**Outward shift of the neighbours, maximum shift of a host atom and defect formation energy of point defects in crystals that contain tin, a worked exercise**

Consider the following 11 point defects in crystals that contain tin. Their outward shift of the neighbours, maximum shift of a host atom and defect formation energy were calculated using SevenNet at the SevenNet-0 level, and the results are given in the table.

```
crystal    crystal structure                                               defect  mean outward shift of neighbours (Å)  max. shift of a host atom (Å)  defect formation energy (eV)
Si10SnC                   Cm          Si vacancy (site 8 of 10), cell of 23 atoms                                 0.326                           0.67                           2.0
Si7SnC8                   Cm            C vacancy (site 5 of 8), cell of 31 atoms                                 0.199                           0.34                           2.6
Si2GeSnO8                 Pm           Si vacancy (site 2 of 2), cell of 47 atoms                                 0.189                           0.32                          13.7
Ba2ZrSnO6              Fm-3m                         Zr vacancy, cell of 39 atoms                                 0.082                           0.17                          15.0
SiGe4SnN8               C2/m  N vacancy (next to 3 Ge and 1 Si), cell of 27 atoms                                 0.055                           0.30                           1.6
Mg3Sn             Cu3Au type                  Sn-on-Mg antisite, cell of 32 atoms                                 0.032                           0.10                           0.0
PtSn4                   Ccce                         Pt vacancy, cell of 29 atoms                                -0.080                           0.14                           0.2
Si2Ge3Sn                P3m1           Si vacancy (site 2 of 2), cell of 23 atoms                                -0.219                           0.30                           1.3
Si7Sn                   P3m1           Si vacancy (site 6 of 7), cell of 31 atoms                                -0.586                           2.19                           0.4
GeSn                    P3m1          Sn vacancy (next to 4 Ge), cell of 31 atoms                                -0.749                           2.36                           0.9
Ge2Sn                   P3m1           Sn vacancy (site 2 of 2), cell of 23 atoms                                -0.753                           2.38                           0.9
```

The defect formation energy is highest for the Zr vacancy in Ba2ZrSnO6 (15.0 eV) and lowest for the Sn-on-Mg antisite in Mg3Sn (0.0 eV). Crystals with a larger outward shift of the neighbours tend, on the whole, to have a higher defect formation energy as well. Compare the Sn-on-Mg antisite in Mg3Sn with the Sn vacancy in GeSn. The outward shift of the neighbours of the Sn-on-Mg antisite in Mg3Sn is larger (0.032 Å against -0.749 Å), while its defect formation energy is lower (0.0 eV against 0.9 eV). The defects considered carry no charge, and the energies assume that atoms are exchanged with the pure elements.